Crystals with the fluorite structure compared by volume per atom and density

Below are volume per atom and density of 15 crystals with the fluorite structure, calculated with PBEsol using VASP. Only the mean atomic mass is not a calculated value. It follows from the formula.

```
crystal  mean atomic mass (u)  volume per atom (Å³)  density (g/cm³)
PbTe2                     154                  34.7             7.38
SbH2                       41                  11.7             5.83
TiTe2                     101                  25.8             6.51
ZrH2                       31                   9.0             5.72
WSe2                      114                  19.3             9.82
BeH2                        4                   5.0             1.21
ScB2                       22                  12.7             2.90
ZrAg2                     102                  22.2             7.66
SnSe2                      92                  25.7             5.95
TiO2                       27                   9.1             4.85
ZrO2                       41                  10.8             6.30
CO2                        15                   7.2             3.37
TcN2                       42                   9.3             7.46
PtSe2                     118                  19.9             9.83
HfO2                       70                  10.5            11.06
```

Crystals with a higher mean atomic mass mostly have a larger volume per atom too. TcN2 and ScB2 go against this: TcN2 has the higher mean atomic mass (42 u vs 22 u), yet its volume per atom is smaller (9.3 Å³ vs 12.7 Å³).

SnSe2 and WSe2 go against the trend too. The mean atomic mass is higher for WSe2 (114 u against 92 u), but the volume per atom of WSe2 is smaller (19.3 Å³ against 25.7 Å³). In the series TiO2 9.1 Å³, ZrO2 10.8 Å³, HfO2 10.5 Å³, the volume per atom neither rises nor falls all the way. The 3 crystals that contain hydrogen have a mean volume per atom of 8.6 Å³, the others 17.3 Å³.